This section records the maximum atomic spin moment and maximum gap near the Fermi level calculated for 9 point defects in crystals that contain oxygen. All values came from rev-vdW-DF2 calculations carried out in VASP 6.6.1. Relaxation of the crystal structures had been carried out beforehand with PBE.

| crystal | crystal structure | defect | max. spin moment of an atom (μB) | max. gap near the Fermi level (eV) |
|---|---|---|---|---|
| Ti3GeO8 | P2/m | Ti vacancy (site 2 of 2), cell of 47 atoms | 0.0 | 1.980 |
| Al2O3 | R-3c | Cd-doped, cell of 40 atoms | 0.1 | 4.714 |
| ZrHfO4 | P-4m2 | Bi-doped, cell of 24 atoms | 0.1 | 3.327 |
| Si2GeO6 | C2 | 12.5% Al | 0.2 | 4.239 |
| YTaO4 | P2_1 | Y interstitial, cell of 25 atoms | 0.3 | 2.037 |
| Na2TaNbO6 | C2 | 25% Hg | 0.4 | 1.884 |
| PbCO4 | I4_1md | Pb vacancy, cell of 23 atoms | 0.5 | 0.312 |
| GeO2 | P4_32_12 | Ge vacancy, cell of 23 atoms | 0.8 | 1.347 |
| Ti2MnNiO6 | R3 | Ti-on-Mn antisite, cell of 40 atoms | 4.2 | 0.435 |

On the whole, where the maximum atomic spin moment was larger, the maximum gap near the Fermi level was smaller. One exception was Si2GeO6 with 12.5% Al, whose maximum atomic spin moment of 0.2 μB was larger than the 0.0 μB of the Ti vacancy in Ti3GeO8, while its maximum gap near the Fermi level, 4.239 eV, was larger than that of the Ti vacancy in Ti3GeO8, 1.980 eV. Of the crystals in the table, Cd-doped Al2O3 had the largest maximum gap near the Fermi level, at 4.714 eV, and the Pb vacancy in PbCO4 the smallest, at 0.312 eV.